Table of mean nearest-neighbour distance, surface energy, ionisation energy and minimum direct gap for films with (101) faces that contain oxygen

The table lists mean nearest-neighbour distance, surface energy, ionisation energy and minimum direct gap for 16 films with (101) faces that contain oxygen, calculated with PBEsol in the unnamed plane-wave code.

| crystal | crystal structure | film | mean nearest-neighbour distance (Å) | surface energy (J/m²) | ionisation energy (eV) | minimum direct gap (eV) |
|---|---|---|---|---|---|---|
| SiO2(101) | P4_12_12 | 8.2 Å | 1.631 | 0.989 | 8.6 | 5.3 |
| GeO2(101) | P4_12_12 | 8.2 Å | 1.765 | 0.500 | 8.5 | 3.4 |
| TiO2(101) | I4_1/amd | 3.5 Å | 1.829 | 0.478 | 7.8 | 3.4 |
| MgTaNbO6(101) | P-42_1m | 8.4 Å | 1.898 | 1.222 | 7.7 | 2.9 |
| BeO(101) | P4_2/mnm | 4.6 Å | 1.522 | 1.688 | 7.2 | 5.3 |
| ZrO2(101) | P4_2/nmc | 8.8 Å | 2.070 | 1.161 | 6.8 | 3.8 |
| HfO2(101) | P4_2/nmc | 5.8 Å | 2.084 | 1.178 | 6.6 | 4.5 |
| ScVO4(101) | I4_1/a | 8.8 Å | 1.772 | 0.833 | 6.5 | 2.7 |
| HfGeO4(101) | I4_1/a | 13.2 Å | 1.825 | 1.685 | 6.2 | 3.5 |
| TeO2(101) | P4_12_12 | 12.2 Å | 1.908 | 0.351 | 6.1 | 2.6 |
| LaNbO4(101) | I4_1/a | 9.7 Å | 1.945 | 0.952 | 5.3 | 4.1 |
| ZrSO(101) | P4/nmm | 9.3 Å | 2.262 | 1.501 | 5.3 | 1.3 |
| Sr3Al2O6(101) | I4/mmm | 7.4 Å | 2.011 | 0.986 | 4.6 | 3.1 |
| Ba3Sc2O6(101) | I4/mmm | 8.1 Å | 2.174 | 0.741 | 4.3 | 2.9 |
| Ba3Lu2O6(101) | I4/mmm | 8.4 Å | 2.232 | 0.698 | 4.2 | 2.7 |
| LaZnPO(101) | P4/nmm | 7.3 Å | 2.317 | 0.882 | 2.9 | 1.1 |

A larger mean nearest-neighbour distance is mostly accompanied by a lower ionisation energy. MgTaNbO6(101) and ScVO4(101) deviate from this tendency. MgTaNbO6(101) has the larger mean nearest-neighbour distance of the two (1.898 Å against 1.772 Å), yet its ionisation energy is higher than that of ScVO4(101) (7.7 eV against 6.5 eV). The highest ionisation energy in the table belongs to SiO2(101) (8.6 eV), the lowest to LaZnPO(101) (2.9 eV).